Calculations with r2SCAN in VASP 6.6.1 gave the minimum direct gap and mean nearest-neighbour distance of the 16 crystals of space group P2/m in this table.

```
crystal,minimum direct gap (eV),mean nearest-neighbour distance (Å)
Pb3TeSe2,0.5,3.123
CaBrCl,5.4,2.795
ScAg2BiS4,1.6,2.691
Mg2ZnCd3S6,1.4,2.542
GaCdS2Cl,1.2,2.470
BaSnF6,1.9,2.152
YAl2InN4,2.0,2.142
Sc2AlGaN4,1.5,2.131
Ga5InN6,1.2,2.109
Mg6ZnCdO8,3.5,2.107
Cd4SiSnO8,1.3,2.036
ZrHf2GeO8,3.2,1.999
ScInCu2O4,1.7,1.912
HfGe3O8,2.3,1.909
TlCu7O4,0.8,1.907
WTeO6,1.7,1.894
```

Pb3TeSe2 has the largest mean nearest-neighbour distance in the table, 3.123 Å. WTeO6 has the smallest mean nearest-neighbour distance, 1.894 Å. Across this table, mean nearest-neighbour distance and minimum direct gap vary without a clear connection. A near-equal mean nearest-neighbour distance (2.109 Å against 2.107 Å) does not give Ga5InN6 and Mg6ZnCdO8 a similar minimum direct gap. It is 1.2 eV for Ga5InN6 and 3.5 eV for Mg6ZnCdO8. Some of these crystals exist only on paper, and calculations like these do not show which can be made.